# Volume per atom, maximum zone-centre phonon frequency without LO shift and density across crystals of three elements

This page collects the calculated volume per atom, maximum zone-centre phonon frequency without LO shift and density of 15 crystals of three elements, obtained with PET-OMat-S in UPET 0.3.1.

```
crystal    structure  volume per atom (Å³)  max. phonon at Γ, no LO shift (cm⁻¹)  density (g/cm³)
Li2Sc2Sn      P4/mbm                  20.2                                   465             3.66
MnCrP2         P-3m1                  12.5                                   403             5.63
Ti3VSi4         Pmmm                  14.2                                   398             4.47
Si3Ge5Sn2         C2                  24.7                                   375             4.60
Al5Co2Ni3       Cmmm                  11.9                                   361             6.00
AlCoCu2          R3m                  12.3                                   326             7.22
Al2InBi3        P3m1                  35.8                                   272             6.16
Mn2CoNi       P4/mmm                  12.0                                   264             7.84
LaWAs3          R-3c                  23.0                                   264             7.90
LaAl2Ga2       P-3m1                  23.3                                   260             4.74
Pb5SeS4         C2/m                  27.6                                   206             7.47
Ge3SeS2       I4/mmm                  21.0                                   188             4.75
TaReW2         F-43m                  16.3                                   182            18.73
AgAuI2        I4/mcm                  28.5                                   169             8.13
CdAu2Sn        F-43m                  21.2                                   103            12.24
```

Li2Sc2Sn has the highest maximum zone-centre phonon frequency without LO shift in the table, 465 cm⁻¹, and CdAu2Sn the lowest maximum zone-centre phonon frequency without LO shift, 103 cm⁻¹. Where the maximum zone-centre phonon frequency without LO shift is higher, the density is usually lower. Compare AlCoCu2 and LaAl2Ga2: the maximum zone-centre phonon frequency without LO shift of AlCoCu2 is higher (326 cm⁻¹ against 260 cm⁻¹), but its density is higher (7.22 g/cm³ against 4.74 g/cm³).